**Surface energy and mean nearest-neighbour distance of selected films with (110) faces**

The surface energy and mean nearest-neighbour distance of 9 films with (110) faces were calculated with PET-MAD-S 1.6, using UPET, and are collected in the table.

| crystal | crystal structure | film | surface energy (J/m²) | mean nearest-neighbour distance (Å) |
|---|---|---|---|---|
| VB(110) | rock salt | 7.6 Å | 3.979 | 2.096 |
| ZrN(110) | rock salt | 4.8 Å | 2.896 | 2.238 |
| Y2Si2O7(110) | C2/m | 16.1 Å | 1.158 | 1.736 |
| TiO2(110) | rutile | 9.7 Å | 0.988 | 1.885 |
| LiMgPdSn(110) | F-43m | 6.8 Å | 0.947 | 2.710 |
| AgSn2(110) | I4/mmm | 6.8 Å | 0.528 | 2.901 |
| InSb(110) | zinc blende | 18.8 Å | 0.472 | 2.819 |
| ZnTe(110) | zinc blende | 6.4 Å | 0.378 | 2.598 |
| LiMgSn(110) | half-Heusler | 11.2 Å | 0.271 | 2.806 |

The highest surface energy belongs to VB(110) (3.979 J/m²) and the lowest to LiMgSn(110) (0.271 J/m²). On the whole, the surface energy is lower where the mean nearest-neighbour distance is larger. VB(110) and Y2Si2O7(110) go against this: VB(110) has the larger mean nearest-neighbour distance (2.096 Å against 1.736 Å), yet its surface energy is higher (3.979 J/m² against 1.158 J/m²).